**Computed density of states near the Fermi level and mean nearest-neighbour distance for single layers that contain antimony**

Here we collect density of states near the Fermi level and mean nearest-neighbour distance of 8 single layers that contain antimony, each value calculated with LDA using CP2K.

```
crystal,DOS within 0.2 eV of the Fermi level (states/eV per atom),mean nearest-neighbour distance (Å)
SbP2,0.300,2.3712
VSbTe4,0.510,2.7174
AlGa2Sb3Te9,0.239,2.8356
GaSb,0.401,2.7281
Ni2SbTe2,0.468,2.5475
VSbS4,0.350,2.3743
GaSbTe3,0.399,2.8656
AlSb,0.448,2.7612
```

For this set, knowing the density of states near the Fermi level tells us little about the mean nearest-neighbour distance. For the density of states near the Fermi level, VSbTe4 leads the table with 0.510 states/eV per atom, and AlGa2Sb3Te9 comes last with 0.239 states/eV per atom.